Point defects in crystals that contain germanium: calculated maximum shift of a host atom and outward shift of the neighbours

The table lists the maximum shift of a host atom and outward shift of the neighbours of 14 point defects in crystals that contain germanium, calculated with PBE in Quantum ESPRESSO 7.5.

| crystal | crystal structure | defect | max. shift of a host atom (Å) | mean outward shift of neighbours (Å) |
|---|---|---|---|---|
| Si2GeSn3N8 | Pm | Ge-on-Sn antisite (site 3 of 3), cell of 28 atoms | 0.202 | -0.154 |
| Si14GeSn | Amm2 | Si vacancy (site 7 of 7), cell of 31 atoms | 0.832 | 0.305 |
| HfGeO4 | Cmmm | Ge-on-Hf antisite, cell of 24 atoms | 0.141 | -0.104 |
| Ga4GeO8 | C2/m | Ge-on-Ga antisite (4-fold site), cell of 26 atoms | 0.069 | -0.049 |
| Mg4SiGe | P4/mmm | Ge-on-Si antisite, cell of 24 atoms | 0.009 | 0.009 |
| Mg2SiGeN4 | Pc | Si vacancy, cell of 31 atoms | 0.397 | 0.325 |
| Sc4GeTe7 | P-3m1 | Sc vacancy (site 2 of 2), cell of 35 atoms | 0.897 | 0.449 |
| Li2AuGe | F-43m | Li vacancy (next to 4 Au and 4 Li), cell of 31 atoms | 0.557 | -0.269 |
| Si5Ge2C3 | P3m1 | Si-on-C antisite (site 1 of 3), cell of 30 atoms | 0.342 | 0.304 |
| SiGe | zinc blende | Si-on-Ge antisite, cell of 32 atoms | 0.042 | -0.042 |
| Hf2SiGeO8 | I-4 | Si-on-Hf antisite (site 2 of 2), cell of 24 atoms | 0.355 | -0.039 |
| Si2GeSn | P3m1 | Si vacancy (next to 1 Ge and 3 Sn), cell of 35 atoms | 0.369 | -0.308 |
| W3Si5Ge | Cm | Si vacancy (site 2 of 5), cell of 26 atoms | 0.139 | -0.031 |
| GeBi2Te4 | – | Te vacancy (3-fold site), sheet, cell of 27 atoms | 0.143 | -0.085 |

Across these crystals, the outward shift of the neighbours does not follow the maximum shift of a host atom in any clear way. The Sc vacancy in Sc4GeTe7 has the largest maximum shift of a host atom in the table, and the Ge-on-Si antisite in Mg4SiGe has the smallest maximum shift of a host atom.